### Calculated density and mean nearest-neighbour distance for crystals that contain phosphorus

We calculate the density and mean nearest-neighbour distance of 12 crystals that contain phosphorus with PBE, using CP2K, and collect the results below.

```
crystal            density (g/cm³)  mean nearest-neighbour distance (Å)
AlBP2 (R3m)                    2.6                               2.0905
Al5As4P (I-4)                  3.3                               2.4409
Al2SbP (Cm)                    3.4                               2.4665
Ga8AsP7 (F-43m)                4.1                               2.3968
Sc2SbP (P4/mmm)                4.5                               2.8155
Ga3In2As4P (R3m)               5.0                               2.5034
GaIn4As4P (I-4m2)              5.1                               2.6124
In6Sb2P3N (P3m1)               5.1                               2.5532
MoP2 (P6_3/mmc)                5.2                               2.2596
Ba2TaPO6 (P4/mmm)              6.8                               2.1679
LuYBiP (R3m)                   8.0                               2.8898
Hf2PC (P-3m1)                 11.0                               2.4034
```

The mean nearest-neighbour distance gives no useful indication of the density here.

The calculations say nothing about whether each of these crystals can be made. Some of them exist only on paper.